Calculated product of resistivity and mean free path and mean nearest-neighbour distance for crystals that contain titanium

The table lists the product of resistivity and mean free path and mean nearest-neighbour distance of 8 crystals that contain titanium, calculated with PBEsol in VASP.

| crystal | resistivity × mean free path (×10⁻¹⁶ Ω m²) | mean nearest-neighbour distance (Å) |
|---|---|---|
| Ti2RuMo (P4/mmm) | 6.75 | 2.6610 |
| TiAlCuPt (P4mm) | 9.59 | 2.5819 |
| TiNbN2 (R3m) | 9.81 | 1.9847 |
| Ti3Ag (I4/mmm) | 9.84 | 2.7764 |
| TiAl5 (C2/m) | 10.06 | 2.7832 |
| TiPd2 (I4/mmm) | 11.16 | 2.6529 |
| TiAl2W (Cmmm) | 12.79 | 2.7318 |
| TiTaVN3 (P-6) | 21.15 | 2.0016 |

Of all the crystals listed, TiTaVN3 has the largest product of resistivity and mean free path (21.15 ×10⁻¹⁶ Ω m²) and Ti2RuMo the smallest (6.75 ×10⁻¹⁶ Ω m²). Comparing the product of resistivity and mean free path with the mean nearest-neighbour distance does not reveal any clear pattern here.